# Calculated density and volume per atom of crystals that contain sulfur

This entry collects the density and volume per atom of 12 crystals that contain sulfur. The values are results of rev-vdW-DF2 calculations performed with CP2K 2026.2. It should be understood that the mean atomic mass follows from the formula and is not a calculated result. Calculations of this kind do not show whether all of these crystals can be made, and some of them exist only on paper.

```
crystal             mean atomic mass (u)  density (g/cm³)  volume per atom (Å³)
ReWSe2S2 (P-6m2)                   98.69              8.6                18.972
TaWS4 (P-3m1)                      82.17              7.3                18.757
WMoSe2S2 (R3m)                     83.64              7.2                19.369
TaS2 (R-3m)                        81.69              7.1                19.194
LuScS2 (P4/mmm)                    71.01              6.4                18.291
PtMoS4 (P-6m2)                     69.88              6.2                18.846
Se3S (Im-3m)                       67.24              5.2                21.523
TaNbCu2S6 (Pmc2_1)                 59.33              5.0                19.540
KNbS2 (P6_3/mmc)                   49.03              4.0                20.132
Ti2NbSnS8 (P-1)                    46.99              3.8                20.549
SrS (rock salt)                    59.84              3.6                27.376
SiSeS (Pccm)                       46.37              2.9                26.378
```

The largest volume per atom in the table belongs to SrS (27.376 Å³). The smallest is that of LuScS2 (18.291 Å³). Crystals with a higher density tend, on the whole, to have a smaller volume per atom. The tendency does not hold for ReWSe2S2 and LuScS2. With a density of 8.6 g/cm³, ReWSe2S2 lies above LuScS2 at 6.4 g/cm³, yet the volume per atom of ReWSe2S2 is larger, with 18.972 Å³ against 18.291 Å³. The mean atomic mass of ReWSe2S2 is 98.69 u, while that of LuScS2 is 71.01 u. This difference accounts for the higher density of ReWSe2S2, even though its volume per atom is larger.